For 7 crystals that contain niobium, the densities of states near the Fermi level were calculated with MS2 using VASP 6.6.1, and the results are collected in the table below. The crystal structures were relaxed beforehand with LDA. Note on the mean atomic mass: it follows from the composition and is not an output of the calculations.

\begin{tabular}{lrrr}
\hline
crystal & structure & DOS within 0.2 eV of the Fermi level (states/eV per atom) & mean atomic mass (u) \\
\hline
BaTaNb2O6 & Cm & 0.292 & 60.01 \\
TiNbCu4 & F-43m & 1.647 & 65.83 \\
TiNbAl6 & C2/m & 0.316 & 37.83 \\
TaNbVN3 & P3m1 & 0.085 & 61.14 \\
ZrNbO4 & P-4m2 & 0.655 & 41.35 \\
Sr2NbWO6 & P4/m & 0.234 & 54.80 \\
TaNbAl6 & C2/m & 0.123 & 54.47 \\
\hline
\end{tabular}

TiNbCu4 tops the table for density of states near the Fermi level with 1.647 states/eV per atom, while TaNbVN3 comes last with 0.085 states/eV per atom. Sorting by density of states near the Fermi level does not bring the mean atomic mass into any recognisable order. The calculations cannot confirm that all of these crystals can be made. Some have so far been described only on paper.